For 10 titanium-doped crystals I calculated the substitution energy, distance to the site's neighbours, density of states near the Fermi level and change in volume per atom with PBEsol, running the calculations in VASP. The results are in the table that follows.

```
crystal     crystal structure                      defect  substitution energy (eV)  mean distance to neighbours (Å)  DOS within 0.4 eV of the Fermi level (states/eV per atom)  change in volume (%)
ZrTaC2                   R-3m  Ti-doped, cell of 28 atoms                      -0.3                             2.22                                                       0.27                -0.462
ZrWN2                   P-6m2  Ti-doped, cell of 32 atoms                      -0.3                             2.03                                                       0.39                -1.422
TaNbC2                  P-6m2  Ti-doped, cell of 32 atoms                      -0.6                             2.13                                                       0.38                -0.487
ZrRuAs                  P-62m  Ti-doped, cell of 27 atoms                       0.6                             3.01                                                       0.55                -0.930
AlRe2                  I4/mmm  Ti-doped, cell of 27 atoms                      -0.1                             2.82                                                       0.44                 0.628
MnAl6                    Cmcm  Ti-doped, cell of 28 atoms                       1.3                             2.64                                                       0.45                 3.586
TaCo3Ni3Mo               Amm2  Ti-doped, cell of 32 atoms                      -0.4                             2.53                                                       0.79                -0.622
Nb3Pt                   Pm-3n  Ti-doped, cell of 32 atoms                      -0.5                             2.96                                                       1.01                -0.315
Ta2C                CdI2 type  Ti-doped, cell of 27 atoms                      -0.1                             2.15                                                       0.33                -0.307
ZrHfCN                   P3m1  Ti-doped, cell of 36 atoms                       0.6                             2.24                                                       0.32                -0.872
```

The largest distance to the site's neighbours in the table belongs to Ti-doped ZrRuAs, at 3.01 Å, and the smallest to Ti-doped ZrWN2, at 2.03 Å. On the whole, the distance to the site's neighbours is larger where the density of states near the Fermi level is higher, though not in every case. The tendency does not hold for Ti-doped ZrWN2 and Ti-doped ZrTaC2. The density of states near the Fermi level of Ti-doped ZrWN2 is 0.39 states/eV per atom and that of Ti-doped ZrTaC2 is 0.27 states/eV per atom, but the distance to the site's neighbours of Ti-doped ZrWN2, 2.03 Å, is smaller than the 2.22 Å of Ti-doped ZrTaC2. The mean distance to the site's neighbours is 2.19 Å for the 4 crystals that contain carbon and 2.67 Å for all other crystals here.